**Crystals of space group Cmmm: Poisson's ratio, transverse speed of sound, Young's modulus and mean nearest-neighbour distance**

For 14 crystals of space group Cmmm I ran PBE calculations in VASP. The table gives the resulting Poisson's ratio, transverse speed of sound, Young's modulus and mean nearest-neighbour distance.

```
crystal    Poisson's ratio  transverse speed of sound (km/s)  Young's modulus (GPa)  mean nearest-neighbour distance (Å)
TaNb                  0.37                             1.999                    137                               2.8681
BiVO4                 0.32                             2.956                    158                               1.9613
TaSbO4                0.32                             2.926                    165                               2.0465
Fe5Ni                 0.32                             3.016                    192                               2.4637
LuTaO4                0.29                             3.149                    230                               2.0282
VGaO4                 0.28                             4.258                    232                               1.8986
Ir2RuWO8              0.35                             3.009                    241                               1.9640
GeSnO4                0.28                             3.948                    252                               1.9515
NbMo3                 0.31                             3.246                    268                               2.7290
VAlO4                 0.26                             5.277                    289                               1.8813
NbWO4                 0.30                             3.871                    314                               2.0092
Sc2AlInN4             0.22                             4.995                    325                               2.1845
WMo                   0.30                             3.016                    343                               2.7420
ZrHf3N4               0.26                             3.573                    386                               2.2588
```

Where the Poisson's ratio is higher, the Young's modulus is mostly lower. Compare NbMo3 and LuTaO4. The Poisson's ratio of NbMo3 is higher (0.31 against 0.29), but its Young's modulus, 268 GPa, is higher than that of LuTaO4, 230 GPa. ZrHf3N4 has the highest Young's modulus in the table, 386 GPa. TaNb has the lowest, 137 GPa.